## Maximum atomic spin moment and work function for a set of films with (001) faces

For 8 films with (001) faces, the maximum atomic spin moment and work function were calculated with r2SCAN using the unnamed code. The results are given below. The calculations used structures previously relaxed with PBEsol.

| crystal | crystal structure | film | max. spin moment of an atom (μB) | work function (eV) |
|---|---|---|---|---|
| SrCaVO4(001) | – | 13 Å, Ca at the surface | 0.749 | 2.769 |
| FeCo2(001) | Cmcm | 10.2 Å | 3.003 | 5.019 |
| Co(001) | fcc | 19.1 Å | 2.004 | 4.390 |
| NiPt3(001) | C2/c | 6.6 Å | 1.283 | 5.462 |
| Fe2Si(001) | I4/mmm | 4.4 Å | 2.431 | 4.546 |
| EuO(001) | rock salt | 9.9 Å | 6.600 | 2.210 |
| AlGaCo(001) | – | 8 Å, Ga at the surface | 1.216 | 4.261 |
| FeCo2Ru(001) | – | 8 Å, Ru at the surface | 2.954 | 4.894 |

The work function and the maximum atomic spin moment show no clear relation in this table. Of the crystals listed, EuO(001) has the largest maximum atomic spin moment (6.600 μB) and SrCaVO4(001) the smallest maximum atomic spin moment (0.749 μB).